**Bulk modulus, longitudinal speed of sound and Debye temperature of crystals that contain titanium**

With PET-MAD-S 1.6 in UPET 0.3.1, the bulk modulus, longitudinal speed of sound and Debye temperature were calculated for 11 crystals that contain titanium. The table collects the results. Unlike the other columns, the mean atomic mass was not calculated but taken from the formula.

| crystal | bulk modulus (GPa) | mean atomic mass (u) | longitudinal speed of sound (km/s) | elastic Debye temperature (K) |
|---|---|---|---|---|
| TiAg3 (Imm2) | 101 | 93 | 3.97 | 242.38 |
| TiSn3S8 (R-3m) | 47 | 55 | 4.59 | 308.56 |
| TiGa6W (C2/m) | 122 | 81 | 4.87 | 372.17 |
| Ti3NbSi2Ge2 (Pm) | 121 | 55 | 6.13 | 466.44 |
| TiWSiC (R3m) | 202 | 68 | 6.14 | 469.85 |
| Ti2WSi6 (C2/m) | 143 | 50 | 6.92 | 584.24 |
| TiNbSiC (R3m) | 172 | 45 | 7.47 | 600.06 |
| HfTiVN3 (P3m1) | 243 | 53 | 7.02 | 619.50 |
| TiSiC2 (P-4m2) | 190 | 25 | 9.17 | 704.72 |
| HfTi5CN5 (Cm) | 248 | 42 | 8.16 | 731.70 |
| Ti5C2N3 (R-3m) | 259 | 31 | 9.71 | 886.35 |

The highest Debye temperature in the table belongs to Ti5C2N3, at 886.35 K, and the lowest to TiAg3, at 242.38 K. As a tendency, Debye temperature and longitudinal speed of sound rise together. Entries with a higher Debye temperature generally show a higher longitudinal speed of sound. Not every pair follows this. HfTiVN3 has a higher Debye temperature than TiNbSiC, 619.50 K against 600.06 K, yet its longitudinal speed of sound is lower: 7.02 km/s against 7.47 km/s. Of the entries, 3 contain nitrogen. Their mean Debye temperature is 745.85 K, while the remaining crystals average 468.55 K.